Calculations with PBE in VASP 6.6.1 give the formation energy and maximum atomic spin moment of the 9 crystals of space group R-3m that contain carbon listed in the table below. One column stands apart: the mean atomic mass is fixed by the formula and is not a result of the calculations.

| crystal | formation energy (eV/atom) | max. spin moment of an atom (μB) | mean atomic mass (u) |
|---|---|---|---|
| Lu2Fe17C3 | −0.093 | 2.60 | 61 |
| V5Cd2C3 | −0.343 | 0.00 | 52 |
| Y2Mn11Co6C3 | −0.031 | 2.32 | 53 |
| Ti2Mn6C5 | −0.102 | 1.54 | 37 |
| Ti6V2C5 | −0.656 | 0.00 | 35 |
| LaNi12C6 | 0.113 | 0.00 | 48 |
| Lu2Mn17C3 | −0.110 | 1.73 | 60 |
| Mn3SnC | −0.079 | 1.76 | 59 |
| LaCr12C6 | −0.016 | 0.00 | 44 |

A larger maximum atomic spin moment mostly goes together with a higher mean atomic mass in this table, although some crystals depart from this. Compare Ti2Mn6C5 with V5Cd2C3. The maximum atomic spin moment is 1.54 μB for Ti2Mn6C5 and 0.00 μB for V5Cd2C3, so that of Ti2Mn6C5 is larger. Even so, the mean atomic mass of Ti2Mn6C5, 37 u, is lower than that of V5Cd2C3, 52 u.

The comparison of Y2Mn11Co6C3 with Lu2Mn17C3 likewise runs against the trend. The maximum atomic spin moment of Y2Mn11Co6C3 is larger (2.32 μB versus 1.73 μB), but its mean atomic mass of 53 u is lower than the 60 u of Lu2Mn17C3. Averaged over the 4 crystals that contain manganese, the maximum atomic spin moment comes to 1.84 μB, compared with 0.52 μB for the rest.